Formation energy, minimum direct gap and mean nearest-neighbour distance for a set of crystals of space group Fd-3m

For 13 crystals of space group Fd-3m, the formation energy, minimum direct gap and mean nearest-neighbour distance below were calculated with PBEsol in VASP.

\begin{tabular}{lrrr}
\hline
crystal & formation energy (eV/atom) & minimum direct gap (eV) & mean nearest-neighbour distance (Å) \\
\hline
SnS2 & -0.4321 & 1.166 & 2.5721 \\
Pb2Bi2O7 & -1.1174 & 1.919 & 2.2230 \\
Lu2Pb2O7 & -2.2083 & 0.973 & 2.1865 \\
La2Hf2O7 & -3.6972 & 4.343 & 2.1416 \\
Y2Hf2O7 & -3.6835 & 3.164 & 2.1079 \\
TaAgO3 & -1.9722 & 1.435 & 2.1053 \\
Lu2Sn2O7 & -2.7178 & 2.708 & 2.0958 \\
Sc2Hf2O7 & -3.4536 & 2.139 & 2.0810 \\
Sc2Sn2O7 & -2.5157 & 2.817 & 2.0802 \\
Ta2Sn2O7 & -2.3006 & 1.585 & 2.0746 \\
La2Ti2O7 & -3.4118 & 2.869 & 2.0546 \\
Yb2Ti2O7 & -3.4913 & 2.599 & 2.0016 \\
Si2Sb2O7 & -1.9725 & 2.508 & 1.9097 \\
\hline
\end{tabular}

The formation energy ranges from −3.6972 eV/atom for La2Hf2O7 to −0.4321 eV/atom for SnS2. Where the formation energy is higher, the minimum direct gap tends to be smaller. Pb2Bi2O7 breaks this tendency: its formation energy is higher than that of Lu2Pb2O7 (−1.1174 eV/atom against −2.2083 eV/atom), yet its minimum direct gap is larger (1.919 eV against 0.973 eV). Across Sc2Hf2O7 −3.4536 eV/atom, Y2Hf2O7 −3.6835 eV/atom, La2Hf2O7 −3.6972 eV/atom, where one element moves down its group, the formation energy drops step by step.